Computed lattice parameter a, band gap and density of crystals with the cubic perovskite structure that contain oxygen

We calculated lattice parameter a, band gap and density for 12 crystals with the cubic perovskite structure that contain oxygen. The method was AM05, and the program was VASP. The formula of each crystal fixes its mean atomic mass. The calculations play no part in it.

| crystal | a (Å) | band gap (eV) | density (g/cm³) | mean atomic mass (u) |
|---|---|---|---|---|
| SrTaO3 | 4.025 | 0.0 | 8.1 | 63 |
| LaCoO3 | 3.779 | 0.0 | 7.6 | 49 |
| SrSnO3 | 4.072 | 1.3 | 6.3 | 51 |
| KNbO3 | 3.989 | 1.5 | 4.7 | 36 |
| AlBiO3 | 3.750 | 1.5 | 8.9 | 57 |
| PbTiO3 | 3.918 | 1.5 | 8.4 | 61 |
| TaAgO3 | 3.956 | 1.7 | 9.0 | 67 |
| NaTaO3 | 3.950 | 2.2 | 6.8 | 50 |
| LiTaO3 | 3.932 | 2.3 | 6.4 | 47 |
| PbZrO3 | 4.140 | 2.4 | 8.1 | 69 |
| BaZrO3 | 4.196 | 3.1 | 6.2 | 55 |
| LaAlO3 | 3.772 | 3.5 | 6.6 | 43 |

The density and the mean atomic mass tend to rise together. LaCoO3 and BaZrO3 go against the tendency. The density is higher for LaCoO3, at 7.6 g/cm³ against 6.2 g/cm³. Its mean atomic mass is still lower, at 49 u against 55 u. BaZrO3 is less dense than LaCoO3, although its atoms are heavier. Its atoms take up more room, with 14.777 Å³ per atom against 10.792 Å³. Density is mean atomic mass over volume per atom, so the larger volume accounts for the difference. For the density, KNbO3 marks the low end of the table and TaAgO3 the high end. Calculations with AM05 usually underestimate band gaps compared with measurement.